### Overview of longitudinal speed of sound, Young's modulus and mean nearest-neighbour distance for crystals that contain nitrogen

For 10 crystals that contain nitrogen, the table lists longitudinal speed of sound, Young's modulus and mean nearest-neighbour distance. These are calculated values, obtained with PET-MAD-S 1.6 in UPET 0.3.1.

```
crystal         structure  longitudinal speed of sound (km/s)  Young's modulus (GPa)  mean nearest-neighbour distance (Å)
Ge3N4               I-43d                               7.809                 280.65                               1.8438
SiSn2N4            P2_1/m                               6.465                 128.94                               1.8609
CdGeN2                R3m                               5.487                 136.30                               1.9243
WMoP3N                 Cm                               6.327                 284.57                               2.0475
Al4Ga2In2As5N3         Pm                               5.542                 120.54                               2.1350
Sc2AlInN4            Pmmm                               8.581                 359.53                               2.1575
Al4GaP4N             Imm2                               7.595                 139.95                               2.1899
WMoSiN               Pmm2                               6.243                 306.73                               2.2655
Nb6Si2CN3            Amm2                               6.777                 240.85                               2.2971
ZrHfSiN               R3m                               5.731                 219.19                               2.3823
```

As far as this table goes, knowing the mean nearest-neighbour distance of a crystal tells you little about its Young's modulus. The mean nearest-neighbour distance ranges from 1.8438 Å for Ge3N4 up to 2.3823 Å for ZrHfSiN.

It is worth keeping in mind that some of these crystals exist only on paper, and calculations of this sort don't reveal which can be made.